The table below lists Young's modulus and mean nearest-neighbour distance for 16 crystals that contain cadmium, all calculated with MACE-MPA-0+D3(BJ) in MACE 0.3.16.

```
crystal	structure	Young's modulus (GPa)	mean nearest-neighbour distance (Å)
CdHgSeS	R3m	29.39	2.5920
CdSe	zinc blende	30.33	2.6588
Mg2Cd4Te5Se	Cm	30.71	2.7371
LiAlCd2Te4	I-42m	31.46	2.6883
Cd4Te2SeS	Cm	33.60	2.6504
CdS	zinc blende	33.96	2.5429
CdHgS2	Cm	34.97	2.5496
Mg2Cd6TeSe4S3	Cm	36.02	2.5686
Zn2Cd2Te3Se	Fmm2	42.47	2.5966
Zn2CdHgSe4	Pm	43.28	2.5085
MgZn3CdSe5	R3m	51.22	2.4899
Zn2CdHgSeS3	Pm	52.74	2.4148
Li4Cd2SiGeO8	C2	83.77	1.8312
ZnCdSiO4	Pmma	151.23	1.8778
ZnGa4CdO8	F-43m	161.24	2.0137
MgAl4CdO8	F-43m	198.16	1.9434
```

For most of these crystals, a larger mean nearest-neighbour distance goes along with a lower Young's modulus. Look at LiAlCd2Te4 and CdHgSeS to see that the rule is not strict: LiAlCd2Te4 has a larger mean nearest-neighbour distance (2.6883 Å against 2.5920 Å), but a higher Young's modulus (31.46 GPa against 29.39 GPa). Likewise, when we compare Zn2Cd2Te3Se with CdS, we see a larger mean nearest-neighbour distance for Zn2Cd2Te3Se (2.5966 Å vs. 2.5429 Å) together with a higher Young's modulus (42.47 GPa vs. 33.96 GPa). For the mean nearest-neighbour distance, the extremes are Mg2Cd4Te5Se (2.7371 Å) and Li4Cd2SiGeO8 (1.8312 Å).